The mean nearest-neighbour distance and density shown below for 10 crystals of space group P2 that contain silicon were calculated with r2SCAN, with every run done in VASP.

```
crystal     mean nearest-neighbour distance (Å)  density (g/cm³)
HfTiSi2Ge2                                2.597            7.452
Zr3WSi5Ge3                                2.633            6.950
ZrTaSi4                                   2.604            6.902
HfSi2SnO8                                 1.821            6.102
ZrTiV4Si12                                2.494            4.666
ZrTiVSi6                                  2.542            4.591
HfSiGeO6                                  1.689            3.864
NbSiGeO6                                  1.687            3.122
ZrSiGeO6                                  1.693            2.918
TiSiGeO6                                  1.676            2.713
```

Where the density is higher, the mean nearest-neighbour distance is usually larger too. The rule does not hold for every pair. Although HfSi2SnO8 has the higher density (6.102 g/cm³, compared with 4.591 g/cm³ for ZrTiVSi6), its mean nearest-neighbour distance of 1.821 Å is smaller than the 2.542 Å of ZrTiVSi6. The density grows steadily as we move down the group in TiSiGeO6 2.713 g/cm³, ZrSiGeO6 2.918 g/cm³, HfSiGeO6 3.864 g/cm³. Of all the crystals in the table, HfTiSi2Ge2 has the highest density (7.452 g/cm³) and TiSiGeO6 has the lowest density (2.713 g/cm³). The 5 crystals that contain oxygen have a mean density of 3.744 g/cm³, compared with 6.112 g/cm³ for the rest.